Calculated values of density, mean nearest-neighbour distance and formation energy across crystals that contain zinc

The table lists the density, mean nearest-neighbour distance and formation energy of 8 crystals that contain zinc. We calculate all values with PET-OMat-S in UPET 0.3.1.

```
crystal	structure	density (g/cm³)	mean nearest-neighbour distance (Å)	formation energy (eV/atom)
ZnCdFeNi	Pmm2	8.43	2.61	0.16
MnZn3	Cmmm	7.47	2.68	0.01
Nd2Zn3Tl3	Pmmm	9.27	3.16	-0.23
Mg4ZnHgAs4	P3m1	5.13	2.70	-0.38
Zn2Pb2Se3S	Pm	6.75	2.63	-0.48
Zn4CdTeS4	R3m	4.58	2.42	-0.65
Zn4SnS5	R3m	4.18	2.40	-0.71
Zn3SeS2	P6_3mc	4.40	2.38	-0.77
```

A higher density mostly goes with a larger mean nearest-neighbour distance in this set. The trend does not hold for ZnCdFeNi and Mg4ZnHgAs4. Although the density of ZnCdFeNi is higher (8.43 g/cm³ against 5.13 g/cm³), its mean nearest-neighbour distance is smaller (2.61 Å against 2.70 Å). The table spans mean nearest-neighbour distance values between 2.38 Å, for Zn3SeS2, and 3.16 Å, for Nd2Zn3Tl3.